In the table that follows, each of 8 crystals that contain titanium is listed with its Fermi velocity, Poisson's ratio, mean nearest-neighbour distance and transverse speed of sound, as calculated in VASP with r2SCAN.

```
crystal    structure  mean Fermi velocity (×10⁵ m/s)  Poisson's ratio  mean nearest-neighbour distance (Å)  transverse speed of sound (km/s)
TiOs       CsCl type                           7.251            0.270                               2.6702                               3.3
TiCu       CsCl type                           3.982            0.345                               2.6551                               2.7
TiAs       NiAs type                           3.162            0.253                               2.6039                               3.6
TiTaSi2       P4/mmm                           4.576            0.328                               2.5518                               2.8
TiAs     zinc blende                           3.102            0.458                               2.4848                               1.3
TiSi            Cmcm                           3.421            0.239                               2.4649                               4.8
TiMoN2        P4/mmm                           5.493            0.329                               2.1370                               4.1
TiAlN2        P4/mmm                           6.557            0.214                               2.0709                               6.5
```

The Poisson's ratio and the transverse speed of sound tend to move in opposite directions: where the Poisson's ratio is higher, the transverse speed of sound is usually lower. A case that runs against it is TiMoN2, whose Poisson's ratio of 0.329 exceeds the 0.270 of TiOs, while its transverse speed of sound of 4.1 km/s is higher than the value for TiOs, 3.3 km/s. The transverse speed of sound is highest for TiAlN2, at 6.5 km/s, and lowest for TiAs (zinc blende), at 1.3 km/s.